**Crystals that contain arsenic: calculated formation energy and band gap**

Using LDA in GPAW 26.7.0, we computed the formation energy and band gap of 10 crystals that contain arsenic. The table summarizes what came out.

```
crystal      structure  formation energy (eV/atom)  band gap (eV)
Al2B2As3P        P-6m2                        0.38           0.00
ZrAs               R3m                       -1.22           0.00
InPt2As         Pmn2_1                       -0.40           0.00
Sc2ZrAs2Se2       Pmmm                       -1.32           0.00
GaB2SbAs2         P3m1                        0.17           0.16
In4AsP3          I-42m                       -0.22           0.35
GaBAsN           P-6m2                        0.13           0.57
Al3GaSbAs3         R3m                       -0.33           0.58
Ga3AlAs4            Cc                       -0.34           0.76
Al3InAsP3         Pmm2                       -0.47           1.24
```

No clear trend links band gap to formation energy in this set of crystals. For the 3 crystals that contain boron, the mean formation energy comes to 0.23 eV/atom. For all others it comes to -0.61 eV/atom. The highest formation energy in the table belongs to Al2B2As3P, and the lowest formation energy belongs to Sc2ZrAs2Se2.